Lattice parameter b, Debye temperature and lattice parameter a of crystals of space group Immm that contain carbon

Using UPET with PET-OMat-S, the lattice parameter b, Debye temperature and lattice parameter a were calculated for 12 crystals of space group Immm that contain carbon. The table shows the results.

| crystal | b (Å) | elastic Debye temperature (K) | a (Å) |
|---|---|---|---|
| Ti2VCN2 | 4.190 | 870 | 3.010 |
| Ti3CN2 | 4.275 | 903 | 3.028 |
| Ti2VC3 | 4.275 | 913 | 3.019 |
| Ta6NbC7 | 4.481 | 538 | 3.169 |
| Hf2VC3 | 4.521 | 581 | 3.179 |
| HfTa2C3 | 4.528 | 541 | 3.200 |
| HfNb2C3 | 4.548 | 614 | 3.213 |
| Zr2VC3 | 4.566 | 713 | 3.207 |
| Hf3CN2 | 4.568 | 497 | 3.237 |
| Hf2TaC3 | 4.582 | 538 | 3.239 |
| Hf3C2N | 4.606 | 530 | 3.264 |
| Zr3CN2 | 4.630 | 658 | 3.280 |

Zr3CN2 has the largest lattice parameter b in the table, 4.630 Å, and Ti2VCN2 the smallest, 4.190 Å. In most cases, a crystal with a larger lattice parameter b also has a larger lattice parameter a. Against this tendency, Zr2VC3 has a larger lattice parameter b than HfNb2C3 (4.566 Å against 4.548 Å) and still a smaller lattice parameter a (3.207 Å against 3.213 Å). Splitting the table, the 3 crystals that contain titanium give a mean lattice parameter b of 4.247 Å and the remaining ones 4.559 Å.